This table gives lattice parameter a and lattice parameter b for 6 crystals of space group Ama2 that contain fluorine. The values are not measured. They were calculated with PBE+U, using VASP.

```
crystal   a (Å)  b (Å)
VCoO2F2   12.26  6.790
V3NiO4F4  12.34  6.636
V3CrO4F4  12.42  6.677
VMnO2F2   12.43  6.994
V3FeO4F4  12.43  6.687
V3MnO4F4  12.51  6.679
```

Of all crystals in the table, VMnO2F2 has the largest lattice parameter b and V3NiO4F4 the smallest. Knowing the lattice parameter b of a crystal in this table does not tell us much about its lattice parameter a.